The following table gives density of states near the Fermi level and mean nearest-neighbour distance for 9 crystals that contain hafnium. The values were obtained from PBEsol calculations performed with Quantum ESPRESSO. Unlike the other columns, the mean atomic mass is determined by the formula alone.

| crystal | DOS within 0.2 eV of the Fermi level (states/eV per atom) | mean nearest-neighbour distance (Å) | mean atomic mass (u) |
|---|---|---|---|
| Hf2P (P-62m) | 0.649 | 2.666 | 129 |
| Zr3Hf (P-6m2) | 0.977 | 3.127 | 113 |
| HfCoNiRu (F-43m) | 0.775 | 2.610 | 99 |
| HfTiW2Si4 (Pm) | 0.345 | 2.534 | 88 |
| Hf4VC5 (R-3m) | 0.286 | 2.248 | 82 |
| HfCdSeO2 (P4/mmm) | 0.226 | 2.316 | 80 |
| ZrHf2TiN4 (R3m) | 0.314 | 2.204 | 69 |
| HfTiSiC (Pmn2_1) | 0.344 | 2.219 | 67 |
| HfNb2CrC4 (R3m) | 0.448 | 2.179 | 58 |

Mean nearest-neighbour distance and mean atomic mass broadly go together in this set, with a larger mean nearest-neighbour distance usually matched by a higher mean atomic mass. The tendency does not hold for Zr3Hf and Hf2P. Although Zr3Hf has a larger mean nearest-neighbour distance (3.127 Å, against 2.666 Å for Hf2P), its mean atomic mass of 113 u is lower than the 129 u of Hf2P. Of all entries, the mean nearest-neighbour distance is largest for Zr3Hf, at 3.127 Å, and smallest for HfNb2CrC4, at 2.179 Å.

The calculations say nothing about whether each of these crystals can be produced. A number of them exist on paper only.